Table of change in volume per atom and distance to the site's neighbours for point defects in crystals that contain germanium

Listed here are the change in volume per atom and distance to the site's neighbours of 9 point defects in crystals that contain germanium. Each value was computed with PBE in CP2K 2026.2.

| crystal | crystal structure | defect | change in volume (%) | mean distance to neighbours (Å) |
|---|---|---|---|---|
| Si3Ge | Cmcm | 8.33% P | -0.7 | 2.4055 |
| NiPt3SiGe3 | Pm | 16.7% Pd | -0.1 | 2.7426 |
| Ge | P6_3/mmc | 2.08% Al, +2.4% biaxial strain in the (0001) plane | 0.3 | 2.5015 |
| Si5Ge3 | P-43m | Ga-doped, cell of 32 atoms | 0.5 | 2.4464 |
| SiGe5 | I-4m2 | Al-doped, cell of 30 atoms | 0.8 | 2.4947 |
| Si3Ge4Sn | Pmm2 | 12.5% As | 0.8 | 2.5908 |
| ZnGeAsP | R3m | 25% Al | 1.0 | 2.4509 |
| Si4GeSn3 | P2 | 12.5% Bi | 6.2 | 2.7952 |
| GeO2 | P4_2/mnm | 25% F, −1.6% biaxial strain in the (001) plane | 11.3 | 2.0937 |

The change in volume per atom does not follow the distance to the site's neighbours in any clear way. At 2.7952 Å, the distance to the site's neighbours of Si4GeSn3 with 12.5% Bi is the largest here. The distance to the site's neighbours of GeO2 with 25% F, 2.0937 Å, is the smallest.